For 13 crystals of space group Immm that contain oxygen, the bulk modulus, Debye temperature, Young's modulus and density were calculated with MACE-MPA-0, using MACE 0.3.16, and are collected in the table that follows.

```
crystal,bulk modulus (GPa),elastic Debye temperature (K),Young's modulus (GPa),density (g/cm³)
Ir3SiO8,255.9,407,188.2,9.8
Si2GeSnO8,233.0,786,346.8,5.4
Nb3RuO8,222.8,514,196.4,5.9
Ti2TaNbO8,195.7,533,206.6,6.0
HfGeSn2O8,176.9,512,228.0,7.2
La2TaN3O,176.1,431,216.3,8.2
La3Ge2N3O4,156.2,470,202.1,7.1
Mg4ZnO5,152.7,759,245.8,4.1
Li2TiO3,124.5,795,208.4,3.4
Na2TiO3,112.8,689,188.8,3.6
Sr3Cu2O5,102.4,442,144.6,5.4
K2TiO3,73.6,490,110.0,3.4
K2MgO2,33.4,280,31.7,2.4
```

Among these crystals, Ir3SiO8 has the highest bulk modulus and K2MgO2 the lowest. On the whole, crystals with a higher bulk modulus also have a higher density.

One exception is Si2GeSnO8. Its bulk modulus of 233.0 GPa exceeds the 176.1 GPa of La2TaN3O, while its density, at 5.4 g/cm³, is lower than that of La2TaN3O, at 8.2 g/cm³. Consider the series Li2TiO3 124.5 GPa, Na2TiO3 112.8 GPa, K2TiO3 73.6 GPa. Only one element is exchanged, moving down a group, and the bulk modulus decreases with every step.